Here we compare minimum direct gaps for 16 crystals of space group Pm. The values come from calculations with PBE+D3, run in GPAW 26.7.0. The geometry was not relaxed here. That step used PBE beforehand. One column is different. The mean atomic mass comes from the formula, not from the calculations.

| crystal | minimum direct gap (eV) | mean atomic mass (u) |
|---|---|---|
| AlIn3N4 | 0.3 | 53.4 |
| Zn4Te2SeS | 0.4 | 78.5 |
| Al3BAs4 | 0.5 | 48.9 |
| Ga3InN4 | 0.9 | 47.5 |
| AlInAsP | 0.9 | 61.9 |
| Ga3InP4 | 0.9 | 56.0 |
| Al3InAs4 | 1.0 | 61.9 |
| Na2SbH2I | 1.0 | 49.4 |
| Na2BiH2I | 1.0 | 64.0 |
| AlGa2InP4 | 1.1 | 50.6 |
| Al2AsP | 1.4 | 40.0 |
| KNaTe2H2 | 2.2 | 53.2 |
| SiGe5N8 | 2.3 | 35.9 |
| Ga3AlN4 | 2.3 | 36.5 |
| Al2BAsN4 | 2.4 | 24.5 |
| Si2GeN4 | 3.6 | 26.4 |

Of all the crystals here, Si2GeN4 has the largest minimum direct gap. Its value is 3.6 eV. The smallest minimum direct gap is that of AlIn3N4, 0.3 eV. In most cases, the mean atomic mass is lower when the minimum direct gap is larger. This is a tendency, not a law. Al3InAs4 goes against this. Its minimum direct gap is larger than that of Al3BAs4, 1.0 eV against 0.5 eV. Yet its mean atomic mass is higher: 61.9 u against 48.9 u. Group the crystals by whether they contain nitrogen. There are 6 that do, with a mean minimum direct gap of 2.0 eV. The others have a mean of 1.0 eV.